**Table of volume per atom, lattice parameter c and density: crystals of space group I-42d that contain phosphorus**

Below are the volume per atom, lattice parameter c and density of 6 crystals of space group I-42d that contain phosphorus, as calculated using LAK in VASP 6.6.1.

<table>
<tr><th>crystal</th><th>volume per atom (Å³)</th><th>c (Å)</th><th>density (g/cm³)</th></tr>
<tr><td>MgGeP2</td><td>22.5</td><td>10.8112</td><td>2.932</td></tr>
<tr><td>CdSiP2</td><td>22.0</td><td>10.5256</td><td>3.829</td></tr>
<tr><td>CdGeP2</td><td>23.5</td><td>10.9719</td><td>4.356</td></tr>
<tr><td>CdSnP2</td><td>26.7</td><td>11.7516</td><td>4.559</td></tr>
<tr><td>SiPbP2</td><td>23.9</td><td>8.5417</td><td>5.153</td></tr>
<tr><td>CdPbP2</td><td>28.5</td><td>12.1571</td><td>5.558</td></tr>
</table>

- At the top of the range for lattice parameter c is CdPbP2, with 12.1571 Å. At the bottom is SiPbP2, with 8.5417 Å.
- The data suggest that the lattice parameter c is generally larger for crystals with a larger volume per atom.
- SiPbP2 and MgGeP2 are an exception: the volume per atom of SiPbP2 is larger (23.9 Å³ against 22.5 Å³), but its lattice parameter c of 8.5417 Å is smaller than that of MgGeP2 (10.8112 Å).
- Where a single element is exchanged for its heavier group neighbour, the lattice parameter c goes up at each step (CdSiP2 10.5256 Å, CdGeP2 10.9719 Å, CdSnP2 11.7516 Å, CdPbP2 12.1571 Å).